**Density and mean nearest-neighbour distance for a set of crystals of two elements**

The table below lists the density and mean nearest-neighbour distance of 9 crystals of two elements, calculated with revPBE+D3(BJ) in CP2K 2026.2. The mean atomic mass is included for comparison. It follows from the formula and was not calculated.

| crystal | structure | density (g/cm³) | mean atomic mass (u) | mean nearest-neighbour distance (Å) |
|---|---|---|---|---|
| As2Se3 | C2/m | 5.828 | 77.4 | 2.5440 |
| SnO2 | Imma | 3.877 | 50.2 | 1.9844 |
| CdSe | wurtzite | 5.596 | 95.7 | 2.6414 |
| As2Te3 | C2/m | 6.589 | 106.5 | 2.7546 |
| K3Bi | Fm-3m | 3.481 | 81.6 | 3.6975 |
| ZnTe | wurtzite | 5.743 | 96.5 | 2.6249 |
| CdSe | zinc blende | 5.604 | 95.7 | 2.6408 |
| CdTe | zinc blende | 5.836 | 120.0 | 2.8096 |
| InAs | zinc blende | 5.553 | 94.9 | 2.6413 |

Taken as a whole, the table shows a tendency for the density to be higher in crystals whose mean atomic mass is higher. For CdSe (wurtzite) (mean atomic mass 95.7 u, density 5.596 g/cm³) and As2Se3 (mean atomic mass 77.4 u, density 5.828 g/cm³), the tendency fails: the higher mean atomic mass belongs to CdSe (wurtzite), yet its density is lower. Even with heavier atoms, CdSe (wurtzite) ends up less dense than As2Se3, because its volume per atom of 28.394 Å³ exceeds the 22.041 Å³ of As2Se3. Since density is mean atomic mass over volume per atom, the larger volume decides the outcome.